# Density and bulk modulus of crystals of space group I4mm

This data set contains 9 crystals of space group I4mm. For each, SevenNet with SevenNet-l3i5+D3(BJ) provides the calculated density and bulk modulus.

```json
[
  {"crystal": "Bi3SbBr4O4", "density (g/cm³)": 7.666, "bulk modulus (GPa)": 37.4},
  {"crystal": "MgSn2PbO4", "density (g/cm³)": 6.127, "bulk modulus (GPa)": 32.8},
  {"crystal": "La3YI4O4", "density (g/cm³)": 5.832, "bulk modulus (GPa)": 30.7},
  {"crystal": "LaY3I4O4", "density (g/cm³)": 5.595, "bulk modulus (GPa)": 31.5},
  {"crystal": "Rb2TaNbO6", "density (g/cm³)": 5.386, "bulk modulus (GPa)": 61.0},
  {"crystal": "Sr2Ca2BiSbO", "density (g/cm³)": 5.165, "bulk modulus (GPa)": 47.4},
  {"crystal": "Ba3SrCl4F4", "density (g/cm³)": 4.385, "bulk modulus (GPa)": 43.8},
  {"crystal": "MgSnO2", "density (g/cm³)": 4.330, "bulk modulus (GPa)": 63.1},
  {"crystal": "BaSr3Cl4F4", "density (g/cm³)": 4.118, "bulk modulus (GPa)": 49.8}
]
```

The data show a tendency for the bulk modulus to fall as the density rises, so crystals with a higher density mostly show a lower bulk modulus. Compare Bi3SbBr4O4 with La3YI4O4: Bi3SbBr4O4 has a higher density (7.666 g/cm³ against 5.832 g/cm³), and still its bulk modulus is higher (37.4 GPa against 30.7 GPa). The density of Rb2TaNbO6 (5.386 g/cm³) is higher than that of Ba3SrCl4F4 (4.385 g/cm³), and still the bulk modulus of Rb2TaNbO6, 61.0 GPa, is higher than the 43.8 GPa of Ba3SrCl4F4. This pair also runs against the tendency. The 3 crystals that contain strontium have a mean density of 4.556 g/cm³. The others average 5.823 g/cm³.